Calculated shear modulus and mean nearest-neighbour distance for crystals that contain germanium

The table below lists the shear modulus and mean nearest-neighbour distance of 11 crystals that contain germanium, calculated with PET-OMat-S+D3(BJ) in UPET.

```
crystal     structure  shear modulus (GPa)  mean nearest-neighbour distance (Å)
Cs3LiGe4         Pnma                 6.46                                3.000
Cu2GeCl6          R-3                14.19                                2.231
GeSn2Se6         C2/m                14.63                                2.654
GeSnS4         I4_1/a                17.41                                2.275
MgGeSbAs   I2_12_12_1                19.36                                2.552
Zr3Ge3N8           R3                54.67                                1.899
Mg2GeSnN4          Pc                68.55                                1.967
SiGe5N8           I-4               107.48                                1.809
Si5GeN8            Pm               108.44                                1.740
Si3Ge3N8           C2               126.86                                1.763
SiGe5N8          R-3m               186.48                                1.909
```

The shear modulus and the mean nearest-neighbour distance mostly moved in opposite directions: where the shear modulus was higher, the mean nearest-neighbour distance was usually smaller. An exception to this was found in MgGeSbAs compared with Cu2GeCl6: 19.36 GPa against 14.19 GPa for the shear modulus, which is higher for MgGeSbAs, but 2.552 Å against 2.231 Å for the mean nearest-neighbour distance, which is larger for MgGeSbAs.

The highest shear modulus in the table was found for SiGe5N8 (R-3m), at 186.48 GPa. The lowest shear modulus was that of Cs3LiGe4, at 6.46 GPa. We split the table into the 4 crystals that contain silicon and the rest. Their mean shear moduli were 132.31 GPa and 27.90 GPa.